# Films that contain nickel: surface energy, electron affinity and ionisation energy

Below are surface energy, electron affinity and ionisation energy for 7 films that contain nickel. The values were computed with PBEsol, using GPAW.

```
crystal            crystal structure   film  surface energy (J/m²)  electron affinity (eV)  ionisation energy (eV)
SrNi2As2(101)                 I4/mmm  3.8 Å                  0.882                     4.6                   4.751
K4NiPt(11-20)                   R-3m  5.3 Å                  0.224                     1.9                   1.978
Hf2NiPtGe2(11-20)                R3m  4.2 Å                  2.068                     3.9                   4.143
NiTeSe(11-20)                   P3m1  3.7 Å                  0.554                     4.3                   4.375
Y2Ni2BiSb(11-20)                 R3m  8.9 Å                  1.361                     3.5                   3.585
Cs2NiO2(110)                  I4/mmm  9.2 Å                  0.156                     2.7                   3.714
Rb2NiF6(110)                   Fm-3m  8.9 Å                  0.184                     6.2                   7.633
```

Crystals with a larger electron affinity mostly have a higher ionisation energy as well. Y2Ni2BiSb(11-20) and Cs2NiO2(110) depart from this. The electron affinity of Y2Ni2BiSb(11-20) is larger (3.5 eV against 2.7 eV), but its ionisation energy is lower (3.585 eV against 3.714 eV). The largest electron affinity belongs to Rb2NiF6(110), at 6.2 eV. The smallest belongs to K4NiPt(11-20), at 1.9 eV.